We report band gap, ionisation energy and electron affinity of 10 films with (11-20) faces, all computed with HSEsol using VASP. Before these calculations, each structure was relaxed with PBE.

| crystal | crystal structure | film | band gap (eV) | ionisation energy (eV) | electron affinity (eV) |
|---|---|---|---|---|---|
| Sc2AlInN4(11-20) | P3m1 | 3.5 Å | 2.778 | 5.197 | 2.42 |
| GaIn2SbAs2(11-20) | P3m1 | 6.6 Å | 0.893 | 5.276 | 4.38 |
| SiGe(11-20) | P-3m1 | 5.9 Å, H-capped | 2.574 | 5.539 | 2.96 |
| In3SbAsP(11-20) | P3m1 | 4.4 Å | 2.030 | 5.560 | 3.53 |
| YScO3(11-20) | P3m1 | 7.1 Å | 4.194 | 5.570 | 1.38 |
| MgZnO2(11-20) | R3m | 6.5 Å | 3.563 | 6.838 | 3.27 |
| CuAgCl2(11-20) | P3m1 | 5.9 Å | 3.094 | 6.872 | 3.78 |
| CdS(11-20) | NiAs type | 7.6 Å | 2.533 | 6.916 | 4.38 |
| CsNaF2(11-20) | R-3m | 3.8 Å | 6.308 | 7.208 | 0.90 |
| BN(11-20) | wurtzite | 7.7 Å | 5.367 | 7.571 | 2.20 |

- The band gap ranges from 0.893 eV for GaIn2SbAs2(11-20) to 6.308 eV for CsNaF2(11-20).
- A larger electron affinity tends to go with a smaller band gap.
- MgZnO2(11-20) and Sc2AlInN4(11-20) run against this trend. The electron affinity of MgZnO2(11-20) is larger (3.27 eV against 2.42 eV), but its band gap is larger (3.563 eV against 2.778 eV).
- A further exception is CuAgCl2(11-20): its electron affinity is larger than that of SiGe(11-20) (3.78 eV vs. 2.96 eV), yet its band gap is larger (3.094 eV vs. 2.574 eV).
- Crystals that contain indium (3 in total) average 1.900 eV in band gap, the others 3.948 eV.